For 14 crystals that contain potassium we calculated the minimum direct gaps with revTPSS in VASP, and the table collects the results. The geometry of each crystal comes from an earlier relaxation with PBE. Keep in mind that the mean atomic mass comes from the formula, not from the calculations.

```
crystal	structure	mean atomic mass (u)	minimum direct gap (eV)
KAlF4	I-4m2	23.68	6.790
KScF4	I-4m2	26.67	6.320
KGaF4	I-4m2	30.80	5.556
KLaTi2O6	P4/mmm	36.97	2.122
KLaTi2O6	Amm2	36.97	2.557
RbK3SeO4	R3m	38.41	1.923
K3GaP2	C2/c	41.49	1.676
KTi2BiO6	P4/mmm	43.98	2.267
KLaZr2O6	I-42m	45.64	3.753
KLaSn2O6	P4/mmm	51.14	1.876
KLaCl4	R-3m	53.30	4.364
K2ZrZnSe4	F-43m	68.84	1.707
RbK3Te4Se	R3m	88.01	1.035
RbKLa2Te4	C2/m	114.10	1.851
```

If you sort by minimum direct gap, the mean atomic mass tends to drop as you go along. It is a tendency, not a strict rule. One pair that breaks the pattern is KLaCl4 and RbK3SeO4. The minimum direct gap of KLaCl4 is 4.364 eV and that of RbK3SeO4 is 1.923 eV, yet the mean atomic mass of KLaCl4, 53.30 u, is higher than the 38.41 u of RbK3SeO4. If we split the table, the 3 crystals that contain fluorine average 6.222 eV in minimum direct gap, and the others average 2.285 eV.

One caution: from calculations like these we cannot tell whether all of these crystals can be made, and some of them exist only on paper.